Calculated Poisson's ratio and elastic constant C13 of crystals of space group P3m1

For 15 crystals of space group P3m1, the table gives Poisson's ratio and elastic constant C13 as calculated with PET-OMAD-S in UPET. Mean atomic masses are taken from the formulas, not from the calculations.

```
crystal	Poisson's ratio	C13 (GPa)	mean atomic mass (u)
TiGeSnC	0.356	73.40	62.80
YScGaN3	0.330	92.58	40.93
Ti3AlN4	0.328	159.44	28.33
Si7Sn5	0.320	38.80	65.85
AlInP2	0.296	40.79	50.94
Ga2InN3	0.295	86.90	49.38
AlGaInN3	0.294	89.21	42.26
Si5Ge4Sn3	0.286	33.98	65.59
Ti2MoCN2	0.277	199.08	38.62
HfNb2CN2	0.272	203.62	67.39
Si4Ge3Pb2C3	0.272	45.22	65.06
Zr3Hf2VN6	0.271	142.13	63.80
Ga3Sb2As	0.263	22.90	87.94
Ga3SbAs2	0.249	27.92	80.13
SnPbSeS	0.234	20.24	109.24
```

In most cases, the crystals with the higher elastic constant C13 have the lower mean atomic mass. One exception is HfNb2CN2. Its elastic constant C13 is higher than that of AlInP2, 203.62 GPa against 40.79 GPa, but its mean atomic mass is higher, 67.39 u against 50.94 u. Likewise, Zr3Hf2VN6 combines a higher elastic constant C13 than Ga2InN3 (142.13 GPa against 86.90 GPa) with a higher mean atomic mass (63.80 u against 49.38 u). HfNb2CN2 has the highest elastic constant C13, 203.62 GPa, and SnPbSeS the lowest, 20.24 GPa. The 7 crystals that contain nitrogen have a mean elastic constant C13 of 138.99 GPa, the others one of 37.91 GPa.